Crystals that contain tungsten: calculated volume per atom and maximum zone-centre phonon frequency without LO shift

The volume per atom and maximum zone-centre phonon frequency without LO shift given below for 16 crystals that contain tungsten were obtained from EAM calculations performed with LAMMPS 22 Jul 2025.

| crystal | structure | volume per atom (Å³) | max. phonon at Γ, no LO shift (cm⁻¹) |
|---|---|---|---|
| Ni6WMo | P-6m2 | 11.81 | 294 |
| Co6WMo | P4/mmm | 12.26 | 299 |
| TiCu4W | F-43m | 13.23 | 386 |
| WMo3 | Cmme | 15.71 | 283 |
| WMo3 | C2/m | 15.76 | 280 |
| W2Mo | CdI2 type | 15.88 | 244 |
| Pt3W | I4/mmm | 15.89 | 154 |
| WMo | CsCl type | 15.90 | 196 |
| TaW2Mo3 | Cmm2 | 16.04 | 271 |
| TaW6 | C2/m | 16.10 | 217 |
| TaW2 | I4/mmm | 16.44 | 183 |
| AgW3 | Fm-3m | 16.64 | 194 |
| TaAl10W | P312 | 16.85 | 285 |
| AuW | CsCl type | 16.96 | 140 |
| TaAgW2 | Cmm2 | 17.02 | 211 |
| Ta2W | CdI2 type | 17.20 | 170 |

Across the table, the maximum zone-centre phonon frequency without LO shift is highest for TiCu4W (386 cm⁻¹) and lowest for AuW (140 cm⁻¹). There is a general tendency for the volume per atom to decrease as the maximum zone-centre phonon frequency without LO shift increases. The trend does not hold for TaAl10W and Pt3W. The maximum zone-centre phonon frequency without LO shift is higher for TaAl10W (285 cm⁻¹) than for Pt3W (154 cm⁻¹), but the volume per atom of TaAl10W, 16.85 Å³, is larger than the 15.89 Å³ of Pt3W.